### Calculated Young's modulus, minimum optical phonon frequency and elastic constant C11 for crystals of space group P6/mmm

For 8 crystals of space group P6/mmm, the table reports the Young's modulus, minimum optical phonon frequency and elastic constant C11. These are calculated values: UPET 0.3.1 was used with PET-OMat-S throughout.

```
crystal   Young's modulus (GPa)  min. optical phonon at Γ (cm⁻¹)  C11 (GPa)
ThZn2                      92.5                            101.0     135.39
SrNi5                     143.0                             96.7     167.16
LaFe5                     113.6                             87.5     133.84
CaZrNi10                  194.2                             80.8     246.63
FeNiSn2                   121.5                             60.5     157.16
CaTiGa4                    79.6                            −39.5     103.56
Co6MoSi6                  335.6                            −73.8     361.56
LiCu2                      49.8                            −80.2     141.78
```

Looking at the elastic constant C11 and the Young's modulus side by side, the two tend to rise together. Compare LiCu2 with LaFe5. Although LiCu2 has the higher elastic constant C11 (141.78 GPa, against 133.84 GPa for LaFe5), its Young's modulus of 49.8 GPa is lower than the 113.6 GPa of LaFe5. Co6MoSi6 has the highest Young's modulus in this set, 335.6 GPa, while LiCu2 has the lowest, 49.8 GPa. In the phonon tables, a negative frequency is the usual way of writing an imaginary one. Such a value means that the structure is not stable in this form.